**Table of refractive index and band gap for crystals that contain antimony**

This entry covers 7 crystals that contain antimony. Their refractive index and band gap were calculated with r2SCAN+D3(BJ), using the unnamed code. The geometries used here come from an earlier relaxation with r2SCAN.

| crystal | structure | long-wavelength refractive index | band gap (eV) |
|---|---|---|---|
| Na3SbS4 | I-43m | 2.09 | 2.432 |
| KNa2SbS4 | I-42m | 2.01 | 2.499 |
| NbIn2SbO8 | Cm | 2.00 | 2.566 |
| K3SbS4 | I-43m | 1.92 | 2.661 |
| NbGa2SbO8 | Cm | 2.00 | 3.266 |
| NbAl2SbO8 | Cm | 1.91 | 3.759 |
| Sc2NbSbO8 | Cm | 2.00 | 3.794 |

The refractive index tends to fall as the band gap rises. Some crystals do not follow this. Sc2NbSbO8 and K3SbS4 do not fit the tendency. The band gap is 3.794 eV for Sc2NbSbO8 and 2.661 eV for K3SbS4. The refractive index is 2.00 for Sc2NbSbO8 and 1.92 for K3SbS4, so the refractive index of Sc2NbSbO8 is higher.

Sc2NbSbO8 has the largest band gap in the table, at 3.794 eV. Na3SbS4 has the smallest, at 2.432 eV. Split the table into the 4 crystals that contain niobium and the rest. The mean band gap is 3.346 eV for the first group and 2.531 eV for the second.